**A table of crystals of space group R-3m and their Young's modulus, bulk modulus, Debye temperature and elastic constant C44**

Here are 16 crystals of space group R-3m with their Young's modulus, bulk modulus, Debye temperature and elastic constant C44. None of these numbers were measured. They come from SevenNet-l3i5 calculations run in SevenNet.

| crystal | Young's modulus (GPa) | bulk modulus (GPa) | elastic Debye temperature (K) | C44 (GPa) |
|---|---|---|---|---|
| Rb2Pb3Bi | 19 | 24.8 | 96.21 | 5.72 |
| Sn2Te3Se | 20 | 20.0 | 118.29 | 5.95 |
| TiSn3S8 | 51 | 37.7 | 263.96 | 18.76 |
| Ge2SeS | 80 | 54.6 | 300.95 | 44.94 |
| Cu3Ag2 | 84 | 114.7 | 249.98 | 26.25 |
| Sn2SeO3 | 88 | 66.9 | 311.11 | 38.08 |
| InFe6Si | 89 | 160.1 | 290.60 | 24.74 |
| Al2AsP | 101 | 90.3 | 407.02 | 47.02 |
| ZnCd4O5 | 103 | 133.6 | 317.85 | 42.81 |
| CuScO2 | 108 | 129.8 | 423.36 | 17.36 |
| Mg2GaNi3 | 116 | 113.5 | 378.01 | 39.45 |
| MnCdO2 | 119 | 118.6 | 373.75 | 42.35 |
| Mg4ZnO5 | 215 | 145.1 | 704.84 | 73.06 |
| NaAlO2 | 217 | 141.1 | 772.87 | 62.89 |
| LiAlO2 | 224 | 141.3 | 854.77 | 54.17 |
| Hf4TiC5 | 422 | 242.3 | 563.90 | 187.07 |

At the top for Debye temperature stands LiAlO2, with 854.77 K. At the bottom stands Rb2Pb3Bi, with 96.21 K. Crystals with a higher Debye temperature mostly have a higher Young's modulus as well. The rule is not strict, though.

The tendency does not hold for Al2AsP and MnCdO2. With 407.02 K against 373.75 K, Al2AsP has the higher Debye temperature, but with 101 GPa against 119 GPa, its Young's modulus is lower. A further case involves NaAlO2 and Hf4TiC5. With a Debye temperature of 772.87 K, NaAlO2 is ahead of Hf4TiC5, which has 563.90 K. But the Young's modulus of NaAlO2 comes to 217 GPa, and that of Hf4TiC5 to 422 GPa. So the Young's modulus of NaAlO2 is lower. On average, the Debye temperature is 678.22 K for the 3 crystals that contain aluminium, and 337.91 K for the others.